Crystals of space group P-4m2: maximum zone-centre phonon frequency without LO shift, minimum optical phonon frequency and formation energy

Table lists 7 crystals of space group P-4m2 with maximum zone-centre phonon frequency without LO shift, minimum optical phonon frequency and formation energy, calculated with rSCAN in VASP.

| crystal | max. phonon at Γ, no LO shift (cm⁻¹) | min. optical phonon at Γ (cm⁻¹) | formation energy (eV/atom) |
|---|---|---|---|
| InBP2 | 646.0 | 134.0 | -0.0166 |
| GaBP2 | 683.7 | 165.0 | -0.2708 |
| GaInN2 | 632.9 | 162.7 | -0.3472 |
| In2AsP | 293.6 | 56.7 | -0.3705 |
| GaInAs2 | 248.0 | 48.9 | -0.3995 |
| Al2SbAs | 364.6 | 86.8 | -0.4198 |
| Mg3HgS4 | 393.5 | 36.9 | -1.2926 |

The highest formation energy belongs to InBP2 (-0.0166 eV/atom) and the lowest to Mg3HgS4 (-1.2926 eV/atom). Where the formation energy is higher, the minimum optical phonon frequency is mostly higher too. InBP2 vs GaBP2: the formation energy of InBP2 is higher (-0.0166 eV/atom vs -0.2708 eV/atom), its minimum optical phonon frequency lower (134.0 cm⁻¹ vs 165.0 cm⁻¹). Contrary to the trend.